Computed defect formation energy and maximum gap near the Fermi level of point defects in crystals that contain cadmium

8 point defects in crystals that contain cadmium, each with its defect formation energy and maximum gap near the Fermi level. The numbers come from my WC calculations in SIESTA.

```
crystal,crystal structure,defect,defect formation energy (eV),max. gap near the Fermi level (eV)
MgCdTe2,P3m1,"Mg interstitial, cell of 37 atoms",0.46,0.72
CdHgS2,P3m1,"S vacancy (site 5 of 6), cell of 35 atoms",2.35,0.64
CdF2,fluorite,"Cd vacancy, cell of 23 atoms",8.52,3.43
CdTe,zinc blende,"Te vacancy, cell of 31 atoms",2.18,1.06
Mg3Zn2CdO6,P3m1,"Zn-on-Mg antisite (site 2 of 3), cell of 36 atoms",2.35,0.87
CdCl2,–,"Cd vacancy, sheet, cell of 35 atoms",5.84,4.16
MgCd2S3,P3m1,"S vacancy (next to 4 Cd), cell of 23 atoms",3.20,1.46
Mg2ZnCdTe4,Cm,"Te vacancy (next to 1 Cd, 2 Mg and 1 Zn), cell of 31 atoms",3.05,1.46
```

A larger maximum gap near the Fermi level tends to go with a higher defect formation energy, though not in every case. Compare the Te vacancy in CdTe and the S vacancy in CdHgS2. The maximum gap near the Fermi level of the Te vacancy in CdTe is larger (1.06 eV against 0.64 eV), but its defect formation energy, 2.18 eV, is lower than that of the S vacancy in CdHgS2, 2.35 eV. The defect formation energy ranges from 0.46 eV for the Mg interstitial in MgCdTe2 to 8.52 eV for the Cd vacancy in CdF2. Averaged over the 3 crystals that contain tellurium, the defect formation energy is 1.90 eV. For the others it is 4.45 eV. Defect energies are for neutral defects, with atoms exchanged with the pure elements.